**Crystals of the CsCl type: calculated volume per atom, density and band gap**

Calculations were carried out with the unnamed code at the r2SCAN level for 7 crystals of the CsCl type. The volume per atom, density and band gap obtained are listed below. The column for the mean atomic mass is given by the formula and does not depend on the calculations.

| crystal | volume per atom (Å³) | density (g/cm³) | band gap (eV) | mean atomic mass (u) |
|---|---|---|---|---|
| PbTe | 31.7 | 8.76 | 0.00 | 167.4 |
| CoSi | 10.5 | 6.90 | 0.00 | 43.5 |
| SrO | 14.9 | 5.76 | 3.31 | 51.8 |
| TiP | 14.5 | 4.52 | 0.00 | 39.4 |
| CaO | 12.2 | 3.81 | 3.28 | 28.0 |
| MgO | 9.0 | 3.71 | 3.49 | 20.2 |
| KBr | 31.4 | 3.14 | 4.77 | 59.5 |

Crystals with a larger band gap tend to have a lower density. Not every pair fits. For SrO the band gap is 3.31 eV and the density is 5.76 g/cm³. For TiP they are 0.00 eV and 4.52 g/cm³. The density of SrO is higher, although its band gap is larger. The series MgO 3.49 eV, CaO 3.28 eV, SrO 3.31 eV, where one element is successively replaced by the one below it in the same group, shows no steady trend in the band gap.